We start with a table of 14 point defects in crystals that contain oxygen. Its columns show the change in volume per atom and maximum gap near the Fermi level, each calculated with VASP 6.6.1 at the r2SCAN level.

| crystal | crystal structure | defect | change in volume (%) | max. gap near the Fermi level (eV) |
|---|---|---|---|---|
| SrSiO3 | P-1 | Se-doped, cell of 30 atoms | 8.565 | 4.66 |
| SiGe3O8 | Pmmm | Bi-doped, cell of 36 atoms | 5.537 | 1.08 |
| Li3PO4 | Pmn2_1 | 8.33% Mn | 3.334 | 2.30 |
| LaCuSeO | P4/nmm | 25% Sr | 3.036 | 2.09 |
| MgO | rock salt | 6.25% Ga | 2.153 | 3.84 |
| YVO4 | I4_1/amd | 16.7% Ta | 1.698 | 3.42 |
| TiO2 | P4_2/mnm | 12.5% Pd | 0.429 | 0.97 |
| Sr2ZrTiO6 | I4/m | 25% La | 0.410 | 3.51 |
| Ta2O5 | Cmmm | 5% F | 0.382 | 2.31 |
| BaWO4 | I4_1/a | Mo-doped, cell of 24 atoms | -0.126 | 4.62 |
| K2Al2Sb2O7 | P-3m1 | Si-doped, cell of 26 atoms | -1.495 | 2.06 |
| LaB3O6 | C2/c | Y-doped, cell of 40 atoms | -2.115 | 5.55 |
| ZrHfO4 | Cmmm | Ti-doped, cell of 24 atoms | -2.450 | 3.17 |
| Si2GeSnO8 | P1 | B-doped, cell of 24 atoms | -7.398 | 2.87 |

The largest change in volume per atom in this table is that of Se-doped SrSiO3, 8.565 %, while the smallest is that of B-doped Si2GeSnO8, -7.398 %. Sorting the table by maximum gap near the Fermi level does not put the change in volume per atom into any recognisable order. Although Se-doped SrSiO3 and Mo-doped BaWO4 are almost level in maximum gap near the Fermi level (4.66 eV against 4.62 eV), the change in volume per atom of Se-doped SrSiO3 is 8.565 % and that of Mo-doped BaWO4 is -0.126 %.